For 13 oxygen vacancies in crystals that contain oxygen, the maximum shift of a host atom, defect formation energy and outward shift of the neighbours were calculated with MACE-MPA-0 using MACE. The results are collected in the following table.

| crystal | crystal structure | defect | max. shift of a host atom (Å) | defect formation energy (eV) | mean outward shift of neighbours (Å) |
|---|---|---|---|---|---|
| GeSnO4 | Cmmm | O vacancy (next to 2 Ge and 1 Sn), cell of 23 atoms | 0.8 | 3.687 | -0.2 |
| MgGa2O4 | R3m | O vacancy (site 2 of 4), cell of 27 atoms | 0.7 | 5.713 | -0.1 |
| AlGa2InO6 | Cm | O vacancy (next to 2 Ga and 1 In), cell of 29 atoms | 0.6 | 3.418 | -0.1 |
| ZrSi3O8 | P3 | O vacancy (site 3 of 4), cell of 35 atoms | 0.6 | 5.569 | -0.4 |
| Mg4ZnO5 | C2/m | O vacancy (next to 5 Mg and 1 Zn), cell of 29 atoms | 0.5 | 6.674 | 0.0 |
| BaIr2O6 | P-31m | O vacancy, cell of 26 atoms | 0.3 | 2.790 | -0.2 |
| Ba2TeO | C2/m | O vacancy, +0.75% biaxial strain in the (11-20) plane, cell of 35 atoms | 0.3 | 4.666 | 0.3 |
| ZrTi3O8 | P2/m | O vacancy (site 2 of 4), cell of 47 atoms | 0.3 | 3.799 | 0.3 |
| MgZn2O3 | P31m | O vacancy (next to 4 Zn), cell of 35 atoms | 0.3 | 4.381 | -0.3 |
| IrO2 | rutile | O vacancy, cell of 23 atoms | 0.2 | 3.865 | -0.2 |
| MgZnSn2O6 | R3 | O vacancy (site 1 of 2), cell of 39 atoms | 0.2 | 4.302 | 0.1 |
| Sr2HfTiO6 | I4/m | O vacancy (4-fold site), cell of 29 atoms | 0.2 | 5.885 | 0.0 |
| SrIrO3 | Cmcm | O vacancy (4-fold site), cell of 29 atoms | 0.1 | 3.744 | -0.1 |

The defect formation energy ranges from 2.790 eV for the O vacancy in BaIr2O6 to 6.674 eV for the O vacancy in Mg4ZnO5. Knowledge of the outward shift of the neighbours of a crystal in this table gives little indication of its defect formation energy. Separating out the 3 crystals that contain iridium gives a mean defect formation energy of 3.466 eV for this subset and 4.809 eV for the others.

The defect energies are given for neutral defects, with atoms exchanged with the pure elements.